For 11 crystals that contain aluminium, elastic constant C13 and transverse speed of sound were calculated with PET-OMAD-S using UPET 0.3.1. The results are listed below.

| crystal | structure | C13 (GPa) | transverse speed of sound (km/s) |
|---|---|---|---|
| BaSrAlGa3 | P3m1 | 18 | 2.4 |
| SrAl2Bi2 | P6_3/mmc | 24 | 2.0 |
| AlCl3 | R-3c | 29 | 3.5 |
| AlIn2Bi2P | I-4m2 | 36 | 1.8 |
| Al3SbP2 | P3m1 | 39 | 3.2 |
| AlIn4BP6 | P3m1 | 46 | 2.6 |
| TiNbAl10 | R-3 | 61 | 4.3 |
| AlBAs2 | P-4m2 | 63 | 3.5 |
| TiNb4AlC2 | P-6m2 | 90 | 3.4 |
| Al2Ga4PN5 | P3m1 | 90 | 4.1 |
| AlCuO2 | R-3m | 93 | 3.9 |

- Transverse speed of sound is highest for TiNbAl10 (4.3 km/s) and lowest for AlIn2Bi2P (1.8 km/s).
- Transverse speed of sound and elastic constant C13 tend to rise together: where transverse speed of sound is higher, elastic constant C13 is usually higher.
- The tendency does not hold for AlCl3 and AlIn4BP6. With transverse speed of sound values of 3.5 km/s and 2.6 km/s, the elastic constant C13 of AlCl3 is lower: 29 GPa against 46 GPa.